### Minimum direct gaps of crystals with the wurtzite structure

Below are the minimum direct gaps of 12 crystals with the wurtzite structure. They were calculated with r2SCAN. The program was GPAW. Before these calculations, the structures were relaxed with another method. That method was PBE. Unlike the other columns, the mean atomic mass does not come from the calculations. It is read off the formula.

| crystal | mean atomic mass (u) | minimum direct gap (eV) |
|---|---|---|
| CdSe | 95.7 | 1.0 |
| SnC | 65.4 | 1.1 |
| CdTe | 120.0 | 1.1 |
| CdS | 72.2 | 1.5 |
| ZnTe | 96.5 | 1.7 |
| GaP | 50.3 | 1.7 |
| ZnSe | 72.2 | 1.8 |
| ZnS | 48.7 | 2.6 |
| MgTe | 76.0 | 3.1 |
| MgSe | 51.6 | 3.3 |
| SiC | 20.0 | 4.5 |
| BN | 12.4 | 8.9 |

As a rule, a larger minimum direct gap goes with a lower mean atomic mass in this table. Compare MgTe with GaP. The minimum direct gap is larger for MgTe (3.1 eV against 1.7 eV). The mean atomic mass is higher for MgTe (76.0 u against 50.3 u). This runs against the tendency. The minimum direct gap ranges from 1.0 eV for CdSe to 8.9 eV for BN. In the series CdS 1.5 eV, CdSe 1.0 eV, CdTe 1.1 eV, one element is replaced by the next one down its group. The minimum direct gap shows no steady trend along the series. Of the crystals in the table, 3 contain cadmium. For these, the minimum direct gap averages 1.2 eV. For the rest, it averages 3.2 eV.